Calculated layer spacing, band gap and work function of sheets that contain iodine

Each row of the table is one of 7 sheets that contain iodine. The columns give the layer spacing, band gap and work function. These are results of PBE+D3(BJ) calculations in VASP.

| crystal | form | layer spacing (Å) | band gap (eV) | work function (eV) |
|---|---|---|---|---|
| Sr2CuI2O2 | 3 layers | 9.7536 | 0.0 | 6.0 |
| NbIN | parallel, I over Nb | 11.7375 | 0.0 | 3.6 |
| GeBi2I2 | 2 layers | 10.5120 | 0.0 | 4.7 |
| GaCuI4 | 3 layers | 6.6584 | 0.0 | 5.0 |
| La2PI2 | 3 layers | 10.8107 | 0.0 | 4.3 |
| Ce2TeI2 | parallel, I over Ce | 10.9644 | 0.0 | 3.8 |
| Ti5AlI2 | 2 layers | 11.0612 | 0.0 | 3.8 |

The largest layer spacing in the table belongs to NbIN, at 11.7375 Å. The smallest belongs to GaCuI4, at 6.6584 Å. The work function and the layer spacing tend to move in opposite directions. There may be exceptions. Compare Sr2CuI2O2 with GaCuI4. Sr2CuI2O2 has a work function of 6.0 eV, GaCuI4 one of 5.0 eV. Still, Sr2CuI2O2 has a larger layer spacing, with 9.7536 Å against 6.6584 Å.